# Table of electron affinity and surface energy for films with (110) faces

The table below gives the electron affinity and surface energy of 14 films with (110) faces, as calculated with r2SCAN in VASP.

```
crystal        crystal structure    film  electron affinity (eV)  surface energy (J/m²)
Cs2PtBr6(110)              Fm-3m  11.3 Å                    5.03                  0.126
BeSnSb2(110)               I-42d  19.2 Å                    4.55                  0.703
BSb(110)             zinc blende   9.2 Å                    4.54                  1.318
Zn2CdO3(110)              I4/mmm   6.7 Å                    4.22                  0.616
ScAsO4(110)             I4_1/amd   7.1 Å                    4.21                  0.979
CdSe(110)            zinc blende   6.6 Å                    4.01                  0.390
CuBr(110)            zinc blende   6.1 Å                    4.00                  0.027
GeSnSe2(110)              Cmc2_1   8.3 Å                    3.83                  0.134
ScNiSb(110)         half-Heusler  10.7 Å                    3.83                  1.512
AlP(110)             zinc blende   3.9 Å                    3.63                  0.828
AlAs(110)            zinc blende   4.0 Å                    3.62                  0.692
SiO2(110)                 rutile   5.9 Å                    3.50                  1.133
SnPbO3(110)                 Cmcm   6.2 Å                    3.43                  0.875
ZnS(110)             zinc blende   9.5 Å                    3.34                  0.552
```

Comparison of the surface energy with the electron affinity reveals no consistent tendency in either direction. Of the crystals in the table, Cs2PtBr6(110) has the largest electron affinity, at 5.03 eV, and ZnS(110) the smallest, at 3.34 eV.